### Exercise on crystals that contain nickel: maximum zone-centre phonon frequency without LO shift, volume per atom and bulk modulus

For this exercise we calculated the maximum zone-centre phonon frequency without LO shift, volume per atom and bulk modulus of 9 crystals that contain nickel with EAM, using LAMMPS, and collected the results in the table.

```
crystal              max. phonon at Γ, no LO shift (cm⁻¹)  volume per atom (Å³)  bulk modulus (GPa)
Ti2TaAl11Ni2 (P4mm)                                 304.5                 16.03                73.3
CoNi3Ag4 (R3m)                                      258.6                 14.44               128.5
Ni2AgAu (Pmm2)                                      222.6                 14.40               137.7
Zr2Co3Ni (R-3m)                                     377.5                 13.77               159.8
FeCo3Ni4 (P2/m)                                     318.0                 11.06               171.3
Fe4Co3Ni (P4/mmm)                                   317.9                 11.41               172.1
Co3Ni2Pd (P3m1)                                     306.0                 11.84               174.4
CoNi9Pt2 (P4/mmm)                                   305.2                 11.26               199.6
Ni3Pd2Pt3 (Pmmm)                                    243.3                 13.30               218.7
```

Crystals with a higher bulk modulus mostly have a smaller volume per atom, although this is a tendency rather than a strict rule. A counterexample is found in Ni3Pd2Pt3 and FeCo3Ni4: 218.7 GPa against 171.3 GPa in bulk modulus, so Ni3Pd2Pt3 has the higher bulk modulus, but 13.30 Å³ against 11.06 Å³ in volume per atom, so its volume per atom is larger.